**Crystals of space group P-4m2: mean nearest-neighbour distance and Young's modulus**

For 8 crystals of space group P-4m2, the mean nearest-neighbour distance and Young's modulus were calculated with optB88-vdW, using CP2K 2026.2, and the results are collected in the table. The mean atomic mass is given for reference and is obtained from the formula alone.

```
crystal,mean nearest-neighbour distance (Å),mean atomic mass (u),Young's modulus (GPa)
SiSnC2,2.00,42.7,300
GaBP2,2.13,35.6,197
GaAlP2,2.38,39.7,124
GaAlAs2,2.49,61.6,100
Pt2NCl,2.16,109.9,94
YGaN2,2.10,46.7,91
GaAlSb2,2.70,85.1,72
LiInSe2,2.56,69.9,39
```

Crystals with a higher mean atomic mass tend to have a lower Young's modulus. Pt2NCl and LiInSe2 go against this tendency: Pt2NCl has the higher mean atomic mass (109.9 u against 69.9 u), yet its Young's modulus is higher, 94 GPa against 39 GPa. The Young's modulus decreases step by step in the series GaAlP2 124 GPa, GaAlAs2 100 GPa, GaAlSb2 72 GPa, in which one element descends through its group.